**Crystals that contain lithium: volume per atom, maximum zone-centre phonon frequency without LO shift and density of states near the Fermi level**

The table lists the volume per atom, maximum zone-centre phonon frequency without LO shift and density of states near the Fermi level of 6 crystals that contain lithium, all calculated with PBE+D3(BJ) in GPAW.

| crystal | structure | volume per atom (Å³) | max. phonon at Γ, no LO shift (cm⁻¹) | DOS within 0.2 eV of the Fermi level (states/eV per atom) |
|---|---|---|---|---|
| LiGaSe2 | P-6m2 | 24.2 | 359.89 | 0.48 |
| Li3Cd | Fm-3m | 16.7 | 376.59 | 0.43 |
| Li3Hg | Fm-3m | 16.1 | 380.94 | 0.39 |
| Li3In | Fm-3m | 16.9 | 379.79 | 0.38 |
| Li3Au | Fm-3m | 14.4 | 402.29 | 0.33 |
| LiAl | Fd-3m | 15.2 | 387.51 | 0.16 |

The maximum zone-centre phonon frequency without LO shift and the volume per atom mostly move in opposite directions in this table. Li3In and Li3Cd break the tendency. The maximum zone-centre phonon frequency without LO shift is higher for Li3In (379.79 cm⁻¹, against 376.59 cm⁻¹), while the volume per atom is larger for Li3In (16.9 Å³, against 16.7 Å³). The maximum zone-centre phonon frequency without LO shift ranges from 359.89 cm⁻¹ for LiGaSe2 to 402.29 cm⁻¹ for Li3Au.